# Calculated ionisation energy, electron affinity and band gap for films that contain germanium

Below are 7 films that contain germanium. For each one, the table gives ionisation energy, electron affinity and band gap. The values come from HSE06 calculations in VASP 6.6.1. The atomic positions and cells were first relaxed with PBEsol.

```
crystal           crystal structure                    film  ionisation energy (eV)  electron affinity (eV)  band gap (eV)
GeS(11-20)                      R3m                  22.6 Å                    4.84                    3.93          0.911
SiGe5C6(10-10)                 P31m                   9.5 Å                    4.88                    4.01          0.873
GePbSeS(100)                 Pmn2_1                   4.1 Å                    5.12                    3.38          1.734
Ge3Sn(10-10)                  P-3m1         3.6 Å, H-capped                    5.16                    3.24          1.913
Ge15Sb2N18(0001)                  –  8 Å, Sb at the surface                    5.65                    4.31          1.340
Ge3N4(0001)                  P6_3/m                   4.6 Å                    6.80                    5.37          1.434
Ge3S2O4(101)                      –   7 Å, S at the surface                    6.90                    4.83          2.070
```

Compare band gap and ionisation energy. In most cases, the crystal with the larger band gap also has the higher ionisation energy. GePbSeS(100) and Ge15Sb2N18(0001) are one exception. The band gap of GePbSeS(100) is larger (1.734 eV against 1.340 eV). But its ionisation energy is lower (5.12 eV against 5.65 eV). The band gap ranges from 0.873 eV for SiGe5C6(10-10) to 2.070 eV for Ge3S2O4(101).